### Point defects in crystals that contain tellurium, calculated defect formation energy, outward shift of the neighbours and maximum shift of a host atom

The defect formation energy, outward shift of the neighbours and maximum shift of a host atom below were calculated for 9 point defects in crystals that contain tellurium with rev-vdW-DF2, using Quantum ESPRESSO 7.5.

| crystal | crystal structure | defect | defect formation energy (eV) | mean outward shift of neighbours (Å) | max. shift of a host atom (Å) |
|---|---|---|---|---|---|
| W2TeS3 | P3m1 | Te-on-W antisite (next to 6 S), cell of 24 atoms | 5.633 | 0.144 | 0.154 |
| PtWTeS3 | P3m1 | S-on-Pt antisite, cell of 24 atoms | 0.713 | 0.056 | 0.067 |
| GeBi2Te2Se2 | R3m | Se-on-Bi antisite (site 1 of 2), cell of 28 atoms | 1.303 | 0.051 | 0.206 |
| TiWTe2Se2 | P-6m2 | W-on-Ti antisite, cell of 24 atoms | 1.865 | −0.016 | 0.083 |
| WMoTeS3 | P3m1 | W vacancy, cell of 23 atoms | 3.065 | −0.022 | 0.328 |
| Ge2As2Te5 | P-3m1 | Ge vacancy, cell of 35 atoms | 0.449 | −0.024 | 0.358 |
| GeBi2Sb2Te7 | P3m1 | Sb-on-Bi antisite (site 2 of 2), cell of 36 atoms | 0.242 | −0.046 | 0.070 |
| TiMo3Te6Se2 | P3m1 | Mo vacancy (site 3 of 3), cell of 35 atoms | 3.190 | −0.084 | 0.102 |
| Mo2Te3Se | P3m1 | Mo-on-Te antisite (site 3 of 3), cell of 24 atoms | 3.957 | −0.133 | 0.136 |

The defect formation energy does not follow the maximum shift of a host atom in any clear way. The energies given are for neutral defects and for atoms exchanged with the pure elements.